Table of density of states near the Fermi level and work function for films with (11-20) faces

This table contains density of states near the Fermi level and work function of 9 films with (11-20) faces, computed at the PW91 level with SIESTA 5.4.2. The crystal structures had been relaxed beforehand with PBEsol.

```
crystal           crystal structure   film  DOS within 0.2 eV of the Fermi level (states/eV per atom)  work function (eV)
Ni2Ge(11-20)               P6_3/mmc  7.9 Å                                                       0.68               4.753
Fe2Ni2AsP(11-20)               R-3m  3.7 Å                                                       0.57               4.273
IrMo(11-20)                 WC type  8.3 Å                                                       1.09               4.192
NbMoN2(11-20)                 P-6m2  4.4 Å                                                       0.69               3.749
ZrV2CN2(11-20)                 P3m1  9.1 Å                                                       0.53               3.109
TaNbN(11-20)                   P3m1  4.6 Å                                                       0.75               3.063
ZrHfC2(11-20)                 P-6m2  8.3 Å                                                       0.38               2.912
ZrTi2C(11-20)              P6_3/mmc  7.6 Å                                                       0.94               2.776
ZrTiC(11-20)                    R3m  8.0 Å                                                       0.89               2.423
```

Within this set, the work function and the density of states near the Fermi level vary without a clear connection. The density of states near the Fermi level ranges from 0.38 states/eV per atom for ZrHfC2(11-20) to 1.09 states/eV per atom for IrMo(11-20).